### Calculated densities for crystals of space group C2/m

The table below gives the densities of 9 crystals of space group C2/m, calculated with SevenNet-l3i5 in SevenNet. One column is not a result of the calculations at all: the mean atomic mass is given by the formula.

```
crystal,mean atomic mass (u),density (g/cm³)
FeRu5Sn6,106,9.0
Pb5Se3S2,134,7.7
Sr2HfSnN4,66,7.5
Ca4TeCI2,69,3.8
SrZrNi4P4,54,6.2
Au3Pd,174,16.6
Sr2CuAuO4,62,6.6
Zr2TaWC4,74,10.4
Ga4GeS8,47,3.3
```

- Of all the crystals listed, Au3Pd has the highest density (16.6 g/cm³) and Ga4GeS8 the lowest (3.3 g/cm³).
- In most cases, going to a crystal with a higher density also brings a higher mean atomic mass.
- A counterexample is Sr2CuAuO4, which has a higher density than Ca4TeCI2 (6.6 g/cm³ against 3.8 g/cm³) and still a mean atomic mass that is lower (62 u against 69 u).
- Ca4TeCI2 is less dense than Sr2CuAuO4 even though its atoms are heavier. The reason is that they take up more room, with a volume per atom of 30.412 Å³ against 15.742 Å³. Density is mean atomic mass over volume per atom, so the extra volume more than offsets the extra mass.
- Zr2TaWC4 and Pb5Se3S2 likewise do not follow the tendency. With 10.4 g/cm³, Zr2TaWC4 has the higher density (compared with 7.7 g/cm³ for Pb5Se3S2), but the mean atomic mass of Zr2TaWC4 is lower, 74 u as opposed to 134 u.
- Although the atoms of Pb5Se3S2 are heavier than those of Zr2TaWC4, Pb5Se3S2 is the less dense of the two. This comes from the volume per atom: 28.866 Å³ for Pb5Se3S2 against 11.920 Å³ for Zr2TaWC4. Since density is mass per volume, the larger volume outweighs the larger mass.